For 13 crystals that contain vanadium, longitudinal speed of sound, density, mean nearest-neighbour distance and Poisson's ratio were calculated with GFN1-xTB using tblite. The results are listed below.

| crystal | longitudinal speed of sound (km/s) | density (g/cm³) | mean nearest-neighbour distance (Å) | Poisson's ratio |
|---|---|---|---|---|
| Ti2VC3 (Immm) | 8.9 | 5.5 | 2.0772 | 0.2875 |
| TiVC2 (Fd-3m) | 8.6 | 5.6 | 2.0759 | 0.2789 |
| TiVC2 (Imma) | 8.6 | 5.6 | 2.0701 | 0.2827 |
| TiV2C3 (Immm) | 8.4 | 5.8 | 2.0598 | 0.2789 |
| Ti2VCN2 (C2) | 8.2 | 5.9 | 1.9861 | 0.2860 |
| TiVCN (P4/mmm) | 8.1 | 5.9 | 1.9886 | 0.2969 |
| V3CN2 (C2/m) | 7.0 | 6.3 | 2.0194 | 0.2906 |
| V4C3 (Cmmm) | 6.9 | 5.9 | 2.0420 | 0.2952 |
| V4CN3 (Pm-3m) | 6.9 | 6.3 | 2.0353 | 0.2949 |
| HfV3C4 (Pm-3m) | 6.8 | 8.2 | 2.1251 | 0.2871 |
| HfTiV2C2N2 (P4/mmm) | 6.8 | 8.4 | 1.9497 | 0.2824 |
| V5CN4 (I4/m) | 6.7 | 6.4 | 2.0013 | 0.3079 |
| Nb7V (I4/mmm) | 4.6 | 8.2 | 2.8276 | 0.3473 |

The table shows a tendency for longitudinal speed of sound to be lower where density is higher. The tendency does not hold for V3CN2 and V4C3. With density values of 6.3 g/cm³ and 5.9 g/cm³, the longitudinal speed of sound of V3CN2 is higher: 7.0 km/s against 6.9 km/s. At the top of the longitudinal speed of sound range is Ti2VC3 with 8.9 km/s. At the bottom is Nb7V with 4.6 km/s.